Crystals that contain mercury and their calculated formation energy, volume per atom and density

For 14 crystals that contain mercury, the table gives the formation energy, volume per atom and density. These are calculated values, obtained with PBEsol in the unnamed plane-wave code. We include the mean atomic mass for reference. It comes from the chemical formula, not from the calculations.

| crystal | structure | formation energy (eV/atom) | volume per atom (Å³) | density (g/cm³) | mean atomic mass (u) |
|---|---|---|---|---|---|
| Hg2C | antifluorite | 1.52 | 17.41 | 13.14 | 137.7 |
| ScZrAg5Hg | Amm2 | -0.14 | 18.33 | 9.92 | 109.5 |
| Mg2ZnHg3O6 | C2/m | -1.34 | 13.30 | 8.45 | 67.6 |
| HgSnPb2Te4 | I4/mmm | -0.25 | 31.28 | 8.26 | 155.5 |
| ZnHg2Te3 | I2_12_12_1 | -0.14 | 28.65 | 8.20 | 141.6 |
| Hg4TeS3 | P-43m | -0.16 | 27.51 | 7.74 | 128.3 |
| CaMg2Hg3O6 | C2/m | -1.65 | 14.41 | 7.55 | 65.5 |
| Mg2ZnHgO4 | P4mm | -1.67 | 11.25 | 6.98 | 47.3 |
| Zn3Hg3Se2S4 | P1 | -0.47 | 23.12 | 6.49 | 90.3 |
| Zn2Hg2SeS3 | P3m1 | -0.45 | 22.98 | 6.39 | 88.4 |
| CdHgC2N4 | R-3m | 0.28 | 13.43 | 6.07 | 49.1 |
| Mg3Hg3Te4Se2 | P3m1 | -0.57 | 31.54 | 5.89 | 111.9 |
| CaHgH3 | R3c | -0.12 | 13.97 | 5.79 | 48.7 |
| Mg2ZnHgS4 | P4mm | -0.86 | 17.98 | 5.11 | 55.4 |

There is a tendency for the volume per atom and the mean atomic mass to rise together: crystals with a larger volume per atom usually have a higher mean atomic mass. Zn3Hg3Se2S4 and Hg2C go against the tendency. Although the volume per atom of Zn3Hg3Se2S4 is larger (23.12 Å³ versus 17.41 Å³), its mean atomic mass is lower than that of Hg2C (90.3 u versus 137.7 u). The mean volume per atom is 29.75 Å³ for the 4 crystals that contain tellurium and 16.62 Å³ for all the others. HgSnPb2Te4 and Mg3Hg3Te4Se2 have nearly the same volume per atom, 31.28 Å³ and 31.54 Å³, but clearly different mean atomic masses: 155.5 u and 111.9 u.